For 7 sheets that contain indium, the table gives band gap, ionisation energy and electron affinity. The values come from PBEsol calculations that I run in VASP 6.6.1.

```
crystal     band gap (eV)  ionisation energy (eV)  electron affinity (eV)
In4Br3Cl              2.1                     4.7                    2.66
Ga2InSe3              1.7                     5.6                    3.85
AlGaIn2Se4            1.5                     5.4                    3.85
InSiTeS2              1.5                     5.8                    4.28
In2Ge2S5              0.6                     5.9                    5.31
InSiS3                2.0                     6.3                    4.33
AlIn2Se3              1.9                     6.0                    4.03
```

As a rule, though not a strict one, a crystal with a larger electron affinity also has a higher ionisation energy. InSiTeS2 and AlIn2Se3 go against this: InSiTeS2 has the larger electron affinity (4.28 eV against 4.03 eV), yet its ionisation energy is lower, 5.8 eV against 6.0 eV. In2Ge2S5 has the largest electron affinity in the table, 5.31 eV, and In4Br3Cl the smallest, 2.66 eV.